The change in volume per atom and distance to the site's neighbours of lead-doped crystals

The table below collects the change in volume per atom and distance to the site's neighbours of 9 lead-doped crystals, all of which were calculated with PBE in the unnamed plane-wave code.

| crystal | crystal structure | defect | change in volume (%) | mean distance to neighbours (Å) |
|---|---|---|---|---|
| HfTi5N6 | C2/m | Pb-doped, cell of 36 atoms | 4.19 | 2.37 |
| AlIn5As6 | Cm | Pb-doped, cell of 24 atoms | 1.88 | 2.79 |
| Ga2In3P5 | R3m | Pb-doped, cell of 30 atoms | 1.87 | 2.68 |
| GaSb | zinc blende | Pb-doped, cell of 54 atoms | 1.56 | 2.93 |
| PtIrMo6 | Pm-3 | Pb-doped, cell of 32 atoms | 1.32 | 2.87 |
| Ga3In2Sb5 | R3m | Pb-doped, cell of 30 atoms | 1.30 | 2.95 |
| In2PN | P-4m2 | Pb-doped, cell of 32 atoms | 1.14 | 2.47 |
| AlIn | P4/mmm | Pb-doped, cell of 32 atoms | 1.08 | 3.24 |
| Ba3HfTi2O9 | Pmm2 | Pb-doped, cell of 30 atoms | -0.06 | 2.95 |

Within this set, Pb-doped HfTi5N6 has the largest change in volume per atom, at 4.19 %, whereas Pb-doped Ba3HfTi2O9 has the smallest change in volume per atom, at -0.06 %. Broadly speaking, the change in volume per atom falls as the distance to the site's neighbours rises in this set, so that crystals with a larger distance to the site's neighbours mostly show a smaller change in volume per atom. The comparison between Pb-doped GaSb and Pb-doped In2PN does not fit this picture. The distance to the site's neighbours of Pb-doped GaSb is 2.93 Å, larger than the 2.47 Å of Pb-doped In2PN, but the change in volume per atom of Pb-doped GaSb is larger, at 1.56 % compared with 1.14 %.